Scope: 20 boron-doped crystals. Quantities: distance to the site's neighbours, change in volume per atom and substitution energy. Method: PET-OMat-S, run in UPET.

\begin{tabular}{lrrrrr}
\hline
crystal & crystal structure & defect & mean distance to neighbours (Å) & change in volume (\%) & substitution energy (eV) \\
\hline
Si3C & P3m1 & B-doped, cell of 32 atoms & 1.958 & -3.9 & -1.43 \\
Si7C & P-43m & B-doped, cell of 32 atoms & 2.095 & 1.1 & -0.73 \\
Si5C & I-4m2 & B-doped, cell of 30 atoms & 2.128 & 1.0 & -0.72 \\
Si2GeC & Pmm2 & B-doped, cell of 32 atoms & 2.049 & -3.1 & -0.63 \\
Ta2NbC3 & I4/mmm & B-doped, cell of 30 atoms & 2.255 & 0.5 & -0.10 \\
TiMoC2 & R-3m & B-doped, cell of 28 atoms & 2.200 & 0.5 & 0.08 \\
TiNbC2 & R-3m & B-doped, cell of 28 atoms & 2.248 & 0.6 & 0.36 \\
Sc2Ge2O7 & C2/m & B-doped, cell of 33 atoms & 1.513 & -3.9 & 0.55 \\
Si2Ge & Cm & B-doped, cell of 24 atoms & 2.110 & -3.6 & 0.65 \\
Si7Ge3 & R3m & B-doped, cell of 30 atoms & 2.137 & -2.6 & 0.73 \\
LaC2 & I4/mmm & B-doped, cell of 24 atoms & 1.416 & 1.0 & 0.88 \\
HfSiC2 & Cm & B-doped, cell of 32 atoms & 2.094 & -2.5 & 0.92 \\
Mg3Zn2O5 & Immm & B-doped, cell of 50 atoms & 1.893 & 0.2 & 0.99 \\
Si5GeSn2 & R3m & B-doped, cell of 32 atoms & 2.234 & -2.8 & 1.04 \\
TaC & P6\_3mc & B-doped, cell of 32 atoms & 2.162 & 0.6 & 1.14 \\
ZrHfC2 & R-3m & B-doped, cell of 64 atoms & 2.384 & 0.3 & 1.29 \\
ZrHf2C3 & Immm & B-doped, cell of 30 atoms & 2.383 & 0.7 & 1.31 \\
Ti2GaC & P6\_3/mmc & B-doped, cell of 32 atoms & 2.159 & 1.0 & 1.33 \\
Si3GeSn2N8 & Imm2 & B-doped, cell of 28 atoms & 1.872 & 0.8 & 2.41 \\
Mg2SiO4 & P-3m1 & B-doped, cell of 42 atoms & 1.526 & -1.0 & 3.33 \\
\hline
\end{tabular}

In this table, the substitution energy and the change in volume per atom show no clear relation. Conventions: neutral defects, atoms exchanged with the pure elements.